# Young's modulus and Poisson's ratio for a set of crystals that contain sulfur

Below you will find 13 crystals that contain sulfur with their Young's modulus and Poisson's ratio, all of them computed with PET-MAD-S 1.6+D3(BJ) in UPET 0.3.1. Keep in mind that these calculations say nothing about whether each crystal can actually be made. Some of them are known only on paper.

| crystal | structure | Young's modulus (GPa) | Poisson's ratio |
|---|---|---|---|
| PdPt3S8 | R-3m | 70.9 | 0.300 |
| In2SeS | P6_3mc | 41.5 | 0.279 |
| BiSbTeSeS | P2/m | 46.3 | 0.276 |
| NbIr2BiS8 | Pmn2_1 | 52.3 | 0.270 |
| W2TeS3 | P-3m1 | 82.1 | 0.267 |
| Sn3Se2S4 | P3m1 | 54.7 | 0.267 |
| Ga4Tl4Se7S | Pm | 42.2 | 0.262 |
| GaInS2 | P6_3mc | 49.6 | 0.262 |
| SbAsSeSI2 | P2_1 | 23.1 | 0.260 |
| Ga4In4Se7S | Pm | 45.8 | 0.259 |
| NaBiS2 | Cmmm | 71.5 | 0.249 |
| In4SeS3 | Pm | 52.5 | 0.242 |
| WMoSe3S | Pmn2_1 | 78.9 | 0.192 |

The Young's modulus does not follow the Poisson's ratio in any obvious pattern here.